# Crystals of space group P4/nmm and their calculated band gaps

Using CP2K with PBE, we computed the band gaps of 11 crystals of space group P4/nmm, and the table reports the results. Relaxation of the crystal structures had been carried out earlier, with PBE+D3(BJ). The mean atomic mass is given for reference and follows from the formula, not from the calculations.

\begin{tabular}{lrr}
\hline
crystal & band gap (eV) & mean atomic mass (u) \\
\hline
HfSiTe & 0.000 & 111 \\
HfSiSe & 0.000 & 95 \\
HfSiO & 0.000 & 74 \\
WSe3 & 0.000 & 105 \\
Bi2Te2O & 0.510 & 138 \\
Bi2Se2O & 0.740 & 118 \\
LaBiS2O & 0.812 & 86 \\
Bi2S2O & 0.868 & 100 \\
LuIO & 3.275 & 106 \\
YIO & 3.445 & 77 \\
LaIO & 3.670 & 94 \\
\hline
\end{tabular}

Within this table, the band gap and the mean atomic mass show no clear relation. The band gap falls steadily through the series Bi2S2O 0.868 eV, Bi2Se2O 0.740 eV, Bi2Te2O 0.510 eV, in which one element moves down its group. The 3 crystals that contain iodine have a mean band gap of 3.463 eV, the others one of 0.366 eV.